## Computed change in volume per atom, gap between filled and empty levels, substitution energy and distance to the site's neighbours of point defects in crystals that contain nitrogen

The table gives change in volume per atom, gap between filled and empty levels, substitution energy and distance to the site's neighbours of 8 point defects in crystals that contain nitrogen. These are calculated values, obtained with PBE in the unnamed code.

```
crystal     crystal structure                      defect  change in volume (%)  gap between filled and empty levels (eV)  substitution energy (eV)  mean distance to neighbours (Å)
AlGaIn5N7                 R3m   C-doped, cell of 42 atoms                   0.3                                       0.0                      2.83                            2.166
Al3Ga2InN6                 P1  Mn-doped, cell of 36 atoms                   0.6                                       0.1                      3.39                            1.996
InAlN2                  I-42d  Sn-doped, cell of 32 atoms                   0.7                                       0.0                      0.93                            2.147
YSc2InN4                I-4m2   C-doped, cell of 32 atoms                   0.7                                       0.0                      3.50                            2.348
ScAlGa4N6                  Cm   C-doped, cell of 36 atoms                   0.7                                       0.7                      4.09                            2.053
TiPN3                    Amm2   C-doped, cell of 30 atoms                   1.1                                       0.2                      3.38                            1.709
BN                zinc blende  Al-doped, cell of 54 atoms                   2.7                                       4.3                      2.55                            1.757
ZnSiN2                   P3m1  Ge-doped, cell of 36 atoms                   5.3                                       0.0                      3.76                            2.251
```

For crystals that contain indium (4 of them), the average gap between filled and empty levels is 0.0 eV. For the others it is 1.3 eV. In most cases, a larger distance to the site's neighbours goes with a smaller gap between filled and empty levels. C-doped ScAlGa4N6 and Mn-doped Al3Ga2InN6 do not fit. With 2.053 Å against 1.996 Å, C-doped ScAlGa4N6 has the larger distance to the site's neighbours. Its gap between filled and empty levels, 0.7 eV, is nonetheless larger than that of Mn-doped Al3Ga2InN6, 0.1 eV. Each defect is neutral. Its energy counts atoms as exchanged with the pure elements.